# Calculated bulk modulus and density for crystals that contain oxygen

SevenNet-l3i5 calculations in SevenNet 0.13.0 gave the bulk modulus and density listed here for 6 crystals that contain oxygen.

```
crystal              bulk modulus (GPa)  density (g/cm³)
Mg3Mn2Cd3O8 (Pmm2)               137.44            5.788
ZnCuSn2O4 (P4mm)                  76.96            5.505
Na3InO2 (Pmmm)                    31.02            3.393
ZrHfGeSnO8 (Pm)                  196.16            6.735
BaSr2Hf3O9 (P4/mmm)              161.70            7.621
Sr3MgO (Pm-3m)                    31.14            3.240
```

In most pairs of crystals, the one with the higher density also had the higher bulk modulus. Against this tendency, Na3InO2 had a higher density than Sr3MgO (3.393 g/cm³ and 3.240 g/cm³) but a lower bulk modulus (31.02 GPa and 31.14 GPa). In bulk modulus, the table spanned 31.02 GPa (Na3InO2) to 196.16 GPa (ZrHfGeSnO8).